Results for crystals that contain cadmium: band gap and elastic constant C11

This table holds band gap and elastic constant C11 of 8 crystals that contain cadmium, each computed with PBEsol using the unnamed code.

| crystal | band gap (eV) | C11 (GPa) |
|---|---|---|
| CdTe (wurtzite) | 0.688 | 60.4 |
| CdGeSe2 (P4/mmm) | 0.000 | 116.9 |
| Y3CdN (Pm-3m) | 0.000 | 175.7 |
| CdP2 (I4_122) | 0.696 | 64.7 |
| Mg2Cd2HgTe5 (R3m) | 0.516 | 61.1 |
| VCdO3 (P4mm) | 0.000 | 167.1 |
| BaCd2As2 (P-3m1) | 0.292 | 99.4 |
| AlGa3Cd4As4S4 (R3m) | 0.694 | 108.6 |

Crystals with a higher elastic constant C11 mostly have a smaller band gap. The comparison between CdP2 and CdTe breaks the pattern. The elastic constant C11 is 64.7 GPa for CdP2 and 60.4 GPa for CdTe, but the band gap of CdP2, 0.696 eV, is larger than the 0.688 eV found for CdTe. AlGa3Cd4As4S4 against Mg2Cd2HgTe5 breaks the tendency too. The elastic constant C11 of AlGa3Cd4As4S4 is higher (108.6 GPa vs. 61.1 GPa), but its band gap, 0.694 eV, is larger than the 0.516 eV of Mg2Cd2HgTe5. As is usual for PBEsol, the calculated band gaps tend to fall short of measured ones.